PBEsol calculations with Quantum ESPRESSO were performed for 14 crystals of three elements, and the resulting entropies at 298 K are given in the table. The mean atomic mass is not a calculated result but follows directly from the chemical formula.

| crystal | mean atomic mass (u) | entropy at 298 K (J/(K·mol of atoms)) |
|---|---|---|
| Sc3AlN4 (I4/mmm) | 27.2 | 16 |
| YSc2N3 (P-3m1) | 36.8 | 17 |
| Be4TeS3 (P-43m) | 32.5 | 18 |
| CaSb2O6 (P-31m) | 42.2 | 19 |
| InB3As4 (P-43m) | 55.9 | 23 |
| BeAlNi2 (Heusler) | 38.3 | 23 |
| Sc3InC (Pm-3m) | 52.3 | 26 |
| Mo6SiGe (Pm-3) | 84.6 | 27 |
| AlCuRh2 (P4/mmm) | 74.1 | 29 |
| BaRh2P2 (I4/mmm) | 81.0 | 32 |
| LaYS2 (P4/mmm) | 73.0 | 32 |
| Cu6AuPt (Fm-3m) | 96.7 | 34 |
| BaSr3Cl8 (Pm-3m) | 57.0 | 39 |
| Rb2BrCl (P4/mmm) | 71.6 | 51 |

Crystals with a higher mean atomic mass tend to show a higher entropy at 298 K as well. An exception is provided by Mo6SiGe and BaSr3Cl8: Mo6SiGe has the higher mean atomic mass (84.6 u against 57.0 u), yet its entropy at 298 K is lower (27 J/(K·mol of atoms) against 39 J/(K·mol of atoms)).